**Volume per atom, formation energy and net spin moment per atom of crystals that contain gallium**

The table lists the volume per atom, formation energy and net spin moment per atom of 8 crystals that contain gallium, calculated with PBE in VASP 6.6.1. Mean atomic masses are taken from the formulas, not from the calculations.

```
crystal       structure  volume per atom (Å³)  formation energy (eV/atom)  net moment per atom (μB)  mean atomic mass (u)
Lu3Ga8Fe3          Immm                 16.91                      -0.421                      0.43                  89.3
Ga2CoPd4           Pnma                 14.53                      -0.388                      0.00                  89.2
YGa4Co             Cmcm                 17.20                      -0.498                      0.00                  71.1
Ga2Fe3Co3Ag2       P4mm                 13.49                       0.016                      1.25                  70.0
YGa6Fe2Ni          Pmmn                 16.02                      -0.362                      0.34                  67.8
GaFe6Sn           P-6m2                 12.98                      -0.024                      1.65                  65.4
Ga3Ni5Ge2          Cmcm                 13.21                      -0.356                      0.00                  64.8
LaGa4Fe9B        I4/mcm                 13.76                      -0.215                      1.10                  62.1
```

- The 5 crystals that contain iron have a mean net spin moment per atom of 0.95 μB, the others one of 0.00 μB.
- The net spin moment per atom mostly rises with the formation energy: a higher formation energy tends to mean a larger net spin moment per atom.
- Ga3Ni5Ge2 and Lu3Ga8Fe3 run against this: Ga3Ni5Ge2 has the higher formation energy (-0.356 eV/atom against -0.421 eV/atom), yet its net spin moment per atom is smaller (0.00 μB against 0.43 μB).